For a first look at crystals of space group C222, the table shows the mean nearest-neighbour distance and density of 14 of them, as calculated with PBEsol in SIESTA. The mean atomic mass in the table is not a result of the calculations. It follows directly from the chemical formula.

| crystal | mean atomic mass (u) | mean nearest-neighbour distance (Å) | density (g/cm³) |
|---|---|---|---|
| Zr3GeO8 | 39.52 | 1.99 | 4.9 |
| Hf3TiO8 | 59.28 | 2.00 | 7.4 |
| ZrHfMo2O8 | 49.13 | 2.02 | 6.1 |
| Ta4Nb4SiCN4 | 85.11 | 2.14 | 11.0 |
| Al6P5N | 27.56 | 2.20 | 2.5 |
| Ge2Se6C | 70.12 | 2.21 | 3.8 |
| Ga6P5N | 48.93 | 2.22 | 4.3 |
| In6P5N | 71.48 | 2.42 | 5.0 |
| NbW2Si6 | 69.90 | 2.55 | 8.5 |
| In3SbP2 | 88.03 | 2.62 | 5.1 |
| Ti2TaAl6 | 48.73 | 2.71 | 4.9 |
| In8CdPt | 122.60 | 2.79 | 8.2 |
| CuAgSn8 | 112.11 | 2.79 | 7.6 |
| AuPtSn8 | 134.17 | 2.82 | 9.0 |

There is a tendency here: a higher mean atomic mass usually goes along with a larger mean nearest-neighbour distance. Here is one case that does not fit: the mean atomic mass is 85.11 u for Ta4Nb4SiCN4 and 48.73 u for Ti2TaAl6, while the mean nearest-neighbour distance is 2.14 Å for Ta4Nb4SiCN4 and 2.71 Å for Ti2TaAl6, so Ta4Nb4SiCN4 has the smaller mean nearest-neighbour distance of the two. Ga6P5N and Ti2TaAl6 have nearly the same mean atomic mass (48.93 u and 48.73 u), but clearly different values of the mean nearest-neighbour distance: 2.22 Å and 2.71 Å. The mean nearest-neighbour distance runs from 1.99 Å for Zr3GeO8 up to 2.82 Å for AuPtSn8.